Calculated formation energy, volume per atom and density of crystals that contain silicon

Listed below are 8 crystals that contain silicon with their formation energy, volume per atom and density, all calculated with r2SCAN+rVV10 using the unnamed plane-wave code.

```
crystal            formation energy (eV/atom)  volume per atom (Å³)  density (g/cm³)
ZrSiO4 (I4_1/amd)                      -3.483                 10.88              4.7
SiSn2PbO8 (P2)                         -1.855                 11.06              7.5
SiSnPb2O8 (Cmm2)                       -1.644                 11.67              8.2
NiPdSiGe (P2_1/m)                      -0.416                 13.96              7.9
Si3Sn2Pb2C3 (R3m)                       0.338                 18.31              7.0
Al2Si2TeS (P2/m)                       -0.503                 24.40              3.1
CrSiTe3 (R-3)                          -0.326                 27.93              5.5
Cr2SiGeTe6 (R3)                        -0.312                 28.14              5.7
```

As a tendency, the formation energy increases with the volume per atom. Compared with Si3Sn2Pb2C3, CrSiTe3 goes against the tendency. Its volume per atom is larger (27.93 Å³ against 18.31 Å³), but its formation energy is lower (-0.326 eV/atom against 0.338 eV/atom). Among these crystals, the formation energy is highest for Si3Sn2Pb2C3 (0.338 eV/atom) and lowest for ZrSiO4 (-3.483 eV/atom). ZrSiO4 and SiSn2PbO8 have nearly the same volume per atom (10.88 Å³ and 11.06 Å³) but clearly different formation energies (-3.483 eV/atom and -1.855 eV/atom). Averaged over the 3 crystals that contain oxygen, the formation energy is -2.327 eV/atom. The remaining crystals average -0.244 eV/atom.